## Computed values of layer spacing, energy above the bulk, ionisation energy and band gap for sheets that contain bromine

Calculations with rev-vdW-DF2, run in VASP 6.6.1, provide the layer spacing, energy above the bulk, ionisation energy and band gap of the 7 sheets that contain bromine listed below.

\begin{tabular}{lrrrrr}
\hline
crystal & form & layer spacing (Å) & energy above the bulk (J/m²) & ionisation energy (eV) & band gap (eV) \\
\hline
Cu2ReBr6 & 2 layers & 6.105 & 0.3 & 5.7 & 0.3 \\
CrSBr & 2 layers & 8.055 & 0.2 & 5.9 & 0.3 \\
CrBr3 & 2 layers & 6.101 & 0.2 & 6.3 & 1.4 \\
AuBr & 3 layers & 6.364 & 0.3 & 5.5 & 1.5 \\
InBr & 2 layers & 6.171 & 0.3 & 4.6 & 1.5 \\
SnPbBr4 & 2 layers & 6.403 & 0.2 & 6.7 & 2.2 \\
CdBr2 & 5 layers & 6.331 & 0.2 & 7.3 & 2.7 \\
\hline
\end{tabular}

As a rule, those crystals whose energy above the bulk is higher have an ionisation energy that is lower. The extremes of the ionisation energy in this set are CdBr2, at 7.3 eV, and InBr, at 4.6 eV, the former being the highest and the latter the lowest.